Volume per atom, formation energy and minimum optical phonon frequency in crystals that contain niobium, calculated values

For 9 crystals that contain niobium, the table gives the volume per atom, formation energy and minimum optical phonon frequency as calculated with SevenNet-0 using SevenNet 0.13.0.

```
crystal     structure  volume per atom (Å³)  formation energy (eV/atom)  min. optical phonon at Γ (cm⁻¹)
HfTi2NbO8        Cmm2                  11.6                     -3.0285                             74.5
TiNbO4          P-4m2                  10.4                     -2.6501                             48.4
Ba2Nb3PbO9     P4/mmm                  14.2                     -2.5274                            -30.3
Ti2NbPbO6         R32                  11.8                     -2.2536                           -237.2
Li2NbPO6           R3                  10.0                     -2.2094                             55.7
NbW2CN2            Cm                  10.7                     -0.3554                             97.9
NbW2Mo           P2/m                  16.6                     -0.1567                             75.7
Nb2CrFe        P4/mmm                  14.4                     -0.1041                            108.5
NbNi          WC type                  14.7                      0.0745                            114.8
```

The highest minimum optical phonon frequency is found for NbNi and the lowest for Ti2NbPbO6, with 114.8 cm⁻¹ and -237.2 cm⁻¹. As a rule, the minimum optical phonon frequency is higher where the formation energy is higher, with some exceptions. Compared with HfTi2NbO8, Ti2NbPbO6 has the higher formation energy (-2.2536 eV/atom against -3.0285 eV/atom) and still the lower minimum optical phonon frequency (-237.2 cm⁻¹ against 74.5 cm⁻¹). The 5 crystals that contain oxygen have a mean minimum optical phonon frequency of -17.8 cm⁻¹. The others average 99.2 cm⁻¹.

A negative phonon frequency in this table represents an imaginary mode. The structure with such a mode is not stable in its present form. Such calculations leave open whether all of these crystals can be made. Several are known only on paper.